The table lists the change in volume per atom, distance to the site's neighbours and substitution energy of 10 sulfur-doped crystals. We calculate all values with PET-OMat-S+D3(BJ) in UPET 0.3.1.

```json
[
  {"crystal": "ZrHfSe4", "crystal structure": "P-3m1", "defect": "S-doped, cell of 36 atoms", "change in volume (%)": -0.40, "mean distance to neighbours (Å)": 2.5409, "substitution energy (eV)": -0.526},
  {"crystal": "Cs2AgSbCl6", "crystal structure": "Fm-3m", "defect": "S-doped, cell of 30 atoms", "change in volume (%)": -1.15, "mean distance to neighbours (Å)": 2.4391, "substitution energy (eV)": 2.000},
  {"crystal": "RbKIBr", "crystal structure": "P4/mmm", "defect": "S-doped, cell of 32 atoms", "change in volume (%)": -2.14, "mean distance to neighbours (Å)": 3.1671, "substitution energy (eV)": 2.097},
  {"crystal": "BiSb3Te3Se3", "crystal structure": "R3m", "defect": "S-doped, cell of 30 atoms", "change in volume (%)": -0.45, "mean distance to neighbours (Å)": 2.7069, "substitution energy (eV)": -0.031},
  {"crystal": "Ga3Sb2P", "crystal structure": "P3m1", "defect": "S-doped, cell of 36 atoms", "change in volume (%)": 0.84, "mean distance to neighbours (Å)": 2.5649, "substitution energy (eV)": -0.242},
  {"crystal": "MgCl2", "crystal structure": "P4_2/mnm", "defect": "S-doped, −1% biaxial strain in the (001) plane, cell of 24 atoms", "change in volume (%)": 0.39, "mean distance to neighbours (Å)": 2.5008, "substitution energy (eV)": 2.853},
  {"crystal": "TaNbP2", "crystal structure": "Imm2", "defect": "S-doped, cell of 36 atoms", "change in volume (%)": -0.19, "mean distance to neighbours (Å)": 2.5179, "substitution energy (eV)": -0.377},
  {"crystal": "ZrHfBr8", "crystal structure": "P2", "defect": "S-doped, cell of 40 atoms", "change in volume (%)": -0.22, "mean distance to neighbours (Å)": 2.2479, "substitution energy (eV)": 2.229},
  {"crystal": "Ga2TeSe", "crystal structure": "P-6m2", "defect": "S-doped, cell of 32 atoms", "change in volume (%)": -1.63, "mean distance to neighbours (Å)": 2.3780, "substitution energy (eV)": -0.847},
  {"crystal": "InSe", "crystal structure": "P6_3/mmc", "defect": "S-doped, cell of 32 atoms", "change in volume (%)": -0.64, "mean distance to neighbours (Å)": 2.5606, "substitution energy (eV)": -0.199}
]
```

Across the table, the change in volume per atom gives no clear indication of the substitution energy. The defects carry no charge, and we compute their energies with the pure elements as the reservoir for exchanged atoms.